# Computed volumes per atom across crystals of space group Imm2

The following table gathers 13 crystals of space group Imm2, together with their volumes per atom as calculated at the MACE-MPA-0 level in MACE 0.3.16. Unlike the other columns, the mean atomic mass was not calculated but simply follows from the formula of each crystal.

| crystal | volume per atom (Å³) | mean atomic mass (u) |
|---|---|---|
| MgZrAl2O6 | 9.85 | 27 |
| Mg3ZnCoO5 | 9.90 | 28 |
| GeSnO4 | 11.15 | 43 |
| CoNiPdSi6 | 14.14 | 44 |
| ZrNbCrN3 | 10.74 | 46 |
| Al3In2P5 | 22.90 | 47 |
| Nb2CN | 11.34 | 53 |
| HfNbSnO6 | 11.01 | 54 |
| BaCaHf2O6 | 14.01 | 63 |
| Ga3Sb2N | 22.64 | 78 |
| Ga3Sb2P | 26.33 | 81 |
| Ga3Sb2As | 27.71 | 88 |
| Mg2Hg3Te5 | 36.11 | 129 |

Crystals with a larger volume per atom tend to have a higher mean atomic mass as well. You can see an exception in CoNiPdSi6 and HfNbSnO6: CoNiPdSi6 has the larger volume per atom of the two, 14.14 Å³ compared with 11.01 Å³, and still its mean atomic mass (44 u) is lower than that of HfNbSnO6 (54 u). The volume per atom is largest for Mg2Hg3Te5, at 36.11 Å³, and smallest for MgZrAl2O6, at 9.85 Å³.